### Crystals that contain aluminium: minimum direct gaps

For 19 crystals that contain aluminium, the minimum direct gaps below were calculated with PBE0 in PySCF 2.15.1. Structure relaxation was done separately, with PBE. The mean atomic mass is not a calculated result but follows from the formula.

```
crystal     structure  mean atomic mass (u)  minimum direct gap (eV)
AlIn2SbAs2      I-4m2                 88.04                    1.003
GaAlSb2          P3m1                 85.06                    1.258
InAlSb2         P-4m2                 96.33                    1.567
Al2InSb3         P3m1                 89.01                    1.752
Al2SbP          P-4m2                 51.67                    1.898
Al3SbAsP         P3m1                 51.43                    1.937
Al4SbAs2P        Amm2                 51.31                    2.173
Al4BiSb3        P-4m2                 85.27                    2.174
AlSb         wurtzite                 74.37                    2.215
GaAlAs2         P-4m2                 61.64                    2.226
AlInAsP          Pmm2                 61.92                    2.260
InAlN2           P3m1                 42.45                    2.615
Al4As3P         I-42m                 45.46                    2.967
AlInP2          P-4m2                 50.94                    3.072
GaAlP2          P-4m2                 39.66                    3.174
Al3InN4         P-43m                 31.47                    4.339
GaAlN2          P-4m2                 31.18                    4.630
GaAlN2           P3m1                 31.18                    4.665
AlBN2            P3m1                 16.45                    7.196
```

Where the mean atomic mass is higher, the minimum direct gap is mostly smaller. One exception: AlInAsP has a higher mean atomic mass than Al4SbAs2P (61.92 u against 51.31 u), while its minimum direct gap is larger (2.260 eV against 2.173 eV). The minimum direct gap ranges from 1.003 eV for AlIn2SbAs2 to 7.196 eV for AlBN2.